Below are the calculated ionisation energy and minimum direct gap of 8 films that contain silicon. All values were obtained with PBE+D3 in GPAW 26.7.0. Structural relaxation preceded these calculations and was carried out with PBEsol.

| crystal | crystal structure | film | ionisation energy (eV) | minimum direct gap (eV) |
|---|---|---|---|---|
| SrAl2Si2(11-20) | P-3m1 | 8.4 Å | 3.65 | 0.813 |
| Si5C(100) | I-4m2 | 5.3 Å, H-capped | 4.07 | 0.369 |
| SiO2(0001) | P3_221 | 5.5 Å | 8.23 | 3.677 |
| BeSiP2(11-20) | R3m | 10.8 Å | 5.12 | 0.896 |
| ZnSiN2(11-20) | P3m1 | 9.1 Å | 5.11 | 1.118 |
| Si3N4(0001) | P6_3/m | 7.3 Å | 5.57 | 1.875 |
| SnGeSiC(11-20) | P3m1 | 7.4 Å | 4.50 | 0.306 |
| SiC(11-20) | wurtzite | 9.2 Å, H-capped | 5.10 | 2.834 |

Where the ionisation energy is higher, the minimum direct gap is usually larger as well. The tendency does not hold for BeSiP2(11-20) and SiC(11-20). Although BeSiP2(11-20) has the higher ionisation energy, 5.12 eV compared with 5.10 eV, its minimum direct gap of 0.896 eV is smaller than the 2.834 eV of SiC(11-20).

SnGeSiC(11-20) and SrAl2Si2(11-20) form a further exception: SnGeSiC(11-20) has the higher ionisation energy (4.50 eV against 3.65 eV), yet its minimum direct gap is smaller than that of SrAl2Si2(11-20) (0.306 eV against 0.813 eV). The ionisation energy of ZnSiN2(11-20) (5.11 eV) is close to that of SiC(11-20) (5.10 eV), whereas the minimum direct gap differs markedly, at 1.118 eV and 2.834 eV. The minimum direct gap ranges from 0.306 eV for SnGeSiC(11-20) to 3.677 eV for SiO2(0001).